Crystals that contain barium: band gap, shear modulus and electronic permittivity

Below are the band gap, shear modulus and electronic permittivity of 9 crystals that contain barium, all computed with PBEsol using Quantum ESPRESSO.

```
crystal           structure  band gap (eV)  shear modulus (GPa)  electronic relative permittivity
BaIF                 P4/nmm          3.759                 17.0                              3.88
BaH2               fluorite          1.041                 17.8                              3.96
BaSr2Cl6                P-6          4.419                 17.8                              3.41
BaLiTeF              P4/nmm          2.531                 22.4                              4.86
BaSrHN                   Cm          1.820                 23.0                              7.09
BaPb3F8               Pm-3m          4.448                 24.4                              3.13
BaNaF3     cubic perovskite          6.064                 32.4                              2.51
Ba2ZrSnO6             Fm-3m          4.098                 95.4                              4.67
Ba2ZrTiO6             Fm-3m          2.375                105.3                              5.64
```

No clear trend connects band gap with shear modulus in this table. Ba2ZrTiO6 tops the table in shear modulus with 105.3 GPa, while BaIF is at the bottom with 17.0 GPa.